# A table of point defects in crystals that contain oxygen with their distance to the site's neighbours, change in volume per atom and density of states near the Fermi level

The table below lists the distance to the site's neighbours, change in volume per atom and density of states near the Fermi level of 9 point defects in crystals that contain oxygen, as calculated with PBEsol in the unnamed plane-wave code.

<table>
<tr><th>crystal</th><th>crystal structure</th><th>defect</th><th>mean distance to neighbours (Å)</th><th>change in volume (%)</th><th>DOS within 0.4 eV of the Fermi level (states/eV per atom)</th></tr>
<tr><td>CdO</td><td>rock salt</td><td>3.7% As</td><td>2.56</td><td>2.54</td><td>0.13</td></tr>
<tr><td>VO2</td><td>P4_2/mnm</td><td>C-doped, cell of 24 atoms</td><td>1.88</td><td>1.13</td><td>0.52</td></tr>
<tr><td>KLaRuO4</td><td>I4mm</td><td>12.5% N, +3% biaxial strain in the (001) plane</td><td>1.84</td><td>0.01</td><td>0.78</td></tr>
<tr><td>CaCu2O3</td><td>Pmmn</td><td>16.7% H</td><td>1.63</td><td>-4.15</td><td>0.23</td></tr>
<tr><td>Ti2O3</td><td>R-3c</td><td>Mn-doped, cell of 40 atoms</td><td>2.09</td><td>0.10</td><td>0.49</td></tr>
<tr><td>SrCu2O3</td><td>Cmmm</td><td>8.33% F</td><td>2.06</td><td>0.91</td><td>0.31</td></tr>
<tr><td>LaCu7O12</td><td>Im-3</td><td>Pt-doped, cell of 40 atoms</td><td>1.98</td><td>1.84</td><td>0.50</td></tr>
<tr><td>Ag5Pb2O6</td><td>P-31m</td><td>Na-doped, cell of 26 atoms</td><td>2.27</td><td>0.75</td><td>0.11</td></tr>
<tr><td>Ba3ZrNb2O9</td><td>P-3m1</td><td>25% Bi</td><td>2.32</td><td>4.95</td><td>0.14</td></tr>
</table>

Of the crystals in the table, KLaRuO4 with 12.5% N has the highest density of states near the Fermi level, at 0.78 states/eV per atom, and Na-doped Ag5Pb2O6 the lowest, at 0.11 states/eV per atom. A larger distance to the site's neighbours is generally accompanied by a lower density of states near the Fermi level in this table. Consider, as a counterexample, Pt-doped LaCu7O12 and CaCu2O3 with 16.7% H. The distance to the site's neighbours is 1.98 Å for Pt-doped LaCu7O12 and 1.63 Å for CaCu2O3 with 16.7% H, whereas the density of states near the Fermi level is 0.50 states/eV per atom and 0.23 states/eV per atom, so the density of states near the Fermi level of Pt-doped LaCu7O12 is higher despite its larger distance to the site's neighbours.